Results for crystals of four elements: effective hole mass and mean nearest-neighbour distance

For 7 crystals of four elements, the effective hole mass and mean nearest-neighbour distance were calculated with PBE, using SIESTA 5.4.2, and are summarised in the table.

| crystal | structure | hole mass (mₑ) | mean nearest-neighbour distance (Å) |
|---|---|---|---|
| ScAl2GaO6 | R3 | 1.196 | 1.920 |
| Y2ScInN4 | I-4m2 | 0.403 | 2.336 |
| YSc2InN4 | Cmme | 0.310 | 2.285 |
| BaHf2PbO6 | Amm2 | 1.637 | 2.203 |
| ZrHf2SiSe8 | Cm | 1.175 | 2.541 |
| Hf2SiGeO8 | Cmmm | 1.742 | 1.898 |
| KLiTa2O6 | R3 | 1.621 | 2.029 |

On the whole, the mean nearest-neighbour distance is smaller where the effective hole mass is larger, although the tendency is not strict. An exception is seen for BaHf2PbO6 and ScAl2GaO6: BaHf2PbO6 has the larger effective hole mass of the two (1.637 mₑ against 1.196 mₑ), yet its mean nearest-neighbour distance is larger (2.203 Å against 1.920 Å).

The tendency is also broken by ZrHf2SiSe8 and YSc2InN4: the effective hole mass is larger for ZrHf2SiSe8 (1.175 mₑ) than for YSc2InN4 (0.310 mₑ), yet the mean nearest-neighbour distance of ZrHf2SiSe8, 2.541 Å, is larger than the 2.285 Å found for YSc2InN4. For Hf2SiGeO8, an effective hole mass of 1.742 mₑ is obtained, the largest in the table. The smallest, 0.310 mₑ, is obtained for YSc2InN4.